## Crystals that contain germanium: band gaps

We report here the band gaps of 17 crystals that contain germanium, as calculated at the HSE06 level in VASP. All calculations were carried out on structures relaxed beforehand with PBE. The column for mean atomic mass requires no calculation, since it is fixed by the formula of each crystal.

```
crystal         structure  mean atomic mass (u)  band gap (eV)
TiGeO4               Pmmm                 30.75            3.0
GeSiC2              P-4m2                 31.18            2.4
SiGe                P-6m2                 50.36            0.8
MgZnGe2O6              R3                 33.09            4.5
Si5GeC6              P31m                 23.76            3.3
SiGe3O8              Immm                 31.16            3.8
Si5Ge3                 Pm                 44.79            1.2
SiGe2C3                Cm                 34.90            0.7
SiGe2              Pmn2_1                 57.78            1.1
Mg2Ge        antifluorite                 40.41            0.5
GeO2               P6_422                 34.88            4.9
ZrSi2GeN4O2            P1                 30.80            4.7
CaGe2           CdI2 type                 61.78            0.0
HfGe3O8              Immm                 43.70            3.1
Si3Ge4Pb            P-43m                 72.75            0.4
ZrPtGe       half-Heusler                119.64            1.5
RbKAl2Ge2O8            P3                 32.27            5.4
```

At 5.4 eV, the band gap of RbKAl2Ge2O8 is the largest in the set. The smallest value, 0.0 eV, belongs to CaGe2. A larger band gap is, on the whole, accompanied by a lower mean atomic mass.

The comparison of GeO2 with TiGeO4 runs counter to this trend. Although GeO2 has the larger band gap of the two (4.9 eV against 3.0 eV), its mean atomic mass is higher (34.88 u against 30.75 u). Separating the table into the 7 crystals that contain oxygen and the others gives mean band gaps of 4.2 eV and 1.2 eV respectively.